Distance to the site's neighbours and change in volume per atom, calculated for point defects in crystals that contain selenium

Listed below are distance to the site's neighbours and change in volume per atom of 9 point defects in crystals that contain selenium. All values were calculated with r2SCAN+D3(BJ) using VASP.

| crystal | crystal structure | defect | mean distance to neighbours (Å) | change in volume (%) |
|---|---|---|---|---|
| W2Mo2SeS7 | P3m1 | 4.76% P | 2.4020 | -0.599 |
| Pt5Te2Se8 | P3m1 | Sb-doped, cell of 45 atoms | 2.6412 | -0.464 |
| Hf3Te3Se2S | P3m1 | 8.33% Cl | 2.6434 | -0.963 |
| W2SeS3 | P3m1 | Br-doped, cell of 36 atoms | 2.6553 | 0.038 |
| TeSe | P2 | 16.7% Sb | 2.6919 | -2.869 |
| Ga4Te3Se | P3m1 | 6.25% Cd | 2.7032 | 0.469 |
| InSe | R3m | Lu-doped, cell of 28 atoms | 2.7552 | 1.238 |
| MoSe2 | P6_3/mmc | 25% La | 2.9193 | 8.953 |
| Sn2SeS3 | P3m1 | 25% Bi | 3.2332 | 1.014 |

- Distance to the site's neighbours ranges from 2.4020 Å for W2Mo2SeS7 with 4.76% P to 3.2332 Å for Sn2SeS3 with 25% Bi.
- As a rule, though not in every case, the crystals with a larger distance to the site's neighbours also have a larger change in volume per atom.
- The tendency fails for TeSe with 16.7% Sb and Sb-doped Pt5Te2Se8: distance to the site's neighbours 2.6919 Å against 2.6412 Å, change in volume per atom -2.869 % against -0.464 %. The crystal with the larger distance to the site's neighbours, TeSe with 16.7% Sb, has the smaller change in volume per atom.